Debye temperature, Young's modulus and longitudinal speed of sound in crystals of three elements

Here we collect the Debye temperature, Young's modulus and longitudinal speed of sound of 14 crystals of three elements. The values come from calculations with SevenNet-0, run in SevenNet.

```
crystal   structure  elastic Debye temperature (K)  Young's modulus (GPa)  longitudinal speed of sound (km/s)
TiSiC2          R3m                            647                 183.46                                 8.9
Mg3ZnO4        P2/m                            678                 208.50                                 7.7
Si3PbC4         R3m                            476                 164.80                                 6.4
Zr2SN          R-3m                            408                 152.53                                 6.1
HfVN2        P4/mmm                            366                 161.19                                 6.0
Co2SiGe        P2_1                            431                 177.25                                 5.8
Mn2CuO3      I4/mmm                            367                  92.25                                 5.7
MgMnS2          R3m                            319                  51.26                                 5.5
TiZn2Co      P4/mmm                            354                 125.44                                 5.3
TaRh6Mo       P-6m2                            293                 159.70                                 5.1
TiAl2Ag      P4/mmm                            289                  69.37                                 4.8
ZrHf3Mn8       P3m1                            222                  74.83                                 4.5
Ta5RuW4      P4/mmm                            205                 117.99                                 4.2
Lu3PbS4       Pm-3m                            168                  44.41                                 3.3
```

There is a trend between the longitudinal speed of sound and the Debye temperature. Crystals with a higher longitudinal speed of sound mostly show a higher Debye temperature. TiSiC2 and Mg3ZnO4 break the pattern. The longitudinal speed of sound is 8.9 km/s for TiSiC2 and 7.7 km/s for Mg3ZnO4. The Debye temperature is 647 K for TiSiC2 and 678 K for Mg3ZnO4, so that of TiSiC2 is lower. The lowest Debye temperature belongs to Lu3PbS4 (168 K). The highest belongs to Mg3ZnO4 (678 K).